The table below lists the maximum gap near the Fermi level and distance to the site's neighbours of 14 point defects in crystals that contain aluminium, all calculated with PBE in GPAW 26.7.0.

| crystal | crystal structure | defect | max. gap near the Fermi level (eV) | mean distance to neighbours (Å) |
|---|---|---|---|---|
| AlP | zinc blende | Zn-doped, cell of 32 atoms | 1.585 | 2.3862 |
| Al2AsP | P3m1 | Te-doped, cell of 36 atoms | 1.702 | 2.6876 |
| AlCo2O4 | Imma | Zn-doped, cell of 28 atoms | 0.431 | 1.9662 |
| AlGa3Sb4 | P-43m | 25% Ge | 0.257 | 2.5139 |
| AlGaSbAs | P3m1 | 25% Si | 0.359 | 2.4460 |
| AlGaBAs3 | C222_1 | Si-doped, cell of 24 atoms | 0.880 | 2.3882 |
| AlIn4P5 | R3m | Ge-doped, cell of 30 atoms | 0.344 | 2.6026 |
| AlAs | wurtzite | 4.17% Si | 1.271 | 2.4715 |
| AlN | wurtzite | P-doped, cell of 36 atoms | 3.018 | 2.2151 |
| Al8As5P3 | Cm | C-doped, cell of 32 atoms | 1.203 | 2.0266 |
| AlPN2 | – | 25% Ge, sheet | 0.936 | 1.9148 |
| AlInS3 | R3c | Br-doped, cell of 30 atoms | 1.198 | 2.9228 |
| ScAl5N6 | R32 | 16.7% C | 2.271 | 2.0851 |
| AlGa2As3 | Pm | Si-doped, cell of 24 atoms | 0.543 | 2.4364 |

In this set, the maximum gap near the Fermi level does not follow the distance to the site's neighbours in any recognisable way.